**Table of electronic permittivity and lattice parameter b for crystals of space group Pm that contain nitrogen**

This table contains calculated electronic permittivity and lattice parameter b for 12 crystals of space group Pm that contain nitrogen. Method: PBE. Code: VASP. Mean atomic masses are derived from the formulas, not from the calculations.

| crystal | mean atomic mass (u) | electronic relative permittivity | b (Å) |
|---|---|---|---|
| YGa3N4 | 44.3 | 6.783 | 3.3662 |
| Al2GaInN4 | 36.8 | 5.702 | 3.2458 |
| Ga3AlN4 | 36.5 | 5.552 | 3.1954 |
| AlGaInBN4 | 34.8 | 6.267 | 3.1069 |
| ScAl2InN4 | 33.7 | 5.923 | 3.3229 |
| GaInB2N4 | 32.8 | 6.327 | 2.9434 |
| GaAlN2 | 31.2 | 5.157 | 3.1715 |
| Sc2AlGaN4 | 30.3 | 6.128 | 3.3554 |
| ScAl2GaN4 | 28.1 | 5.549 | 3.2437 |
| Al2GaBN4 | 23.8 | 5.058 | 3.0234 |
| Al7BN8 | 19.5 | 4.675 | 3.0756 |
| K2PH4N | 15.9 | 2.775 | 4.3361 |

The table shows a broad positive relation between electronic permittivity and mean atomic mass: a higher electronic permittivity usually accompanies a higher mean atomic mass. An exception is GaInB2N4: its electronic permittivity is higher than that of Al2GaInN4 (6.327 against 5.702), yet its mean atomic mass is lower (32.8 u against 36.8 u). Averaged over the 9 crystals that contain gallium, the electronic permittivity is 5.836. The average over the others is 4.458.